The following table contains volume per atom, density, transverse speed of sound and shear modulus for 6 crystals of space group P6_3/mmc. The values were calculated with VASP at the r2SCAN level.

\begin{tabular}{lrrrr}
\hline
crystal & volume per atom (Å³) & density (g/cm³) & transverse speed of sound (km/s) & shear modulus (GPa) \\
\hline
Pd & 15.004 & 11.78 & 1.468 & 25 \\
La & 37.428 & 6.16 & 1.502 & 14 \\
BaAgBi & 33.456 & 7.51 & 1.813 & 25 \\
BaAgAs & 27.811 & 6.37 & 2.260 & 33 \\
SrO & 20.433 & 4.21 & 2.478 & 26 \\
AlN & 9.681 & 3.52 & 6.247 & 137 \\
\hline
\end{tabular}

The largest volume per atom in the table is found for La (37.428 Å³), the smallest for AlN (9.681 Å³). Where the volume per atom is larger, the shear modulus is, as a rule, lower. This tendency is not followed by BaAgAs and Pd. Although BaAgAs has the larger volume per atom (27.811 Å³ against 15.004 Å³), its shear modulus is higher (33 GPa against 25 GPa).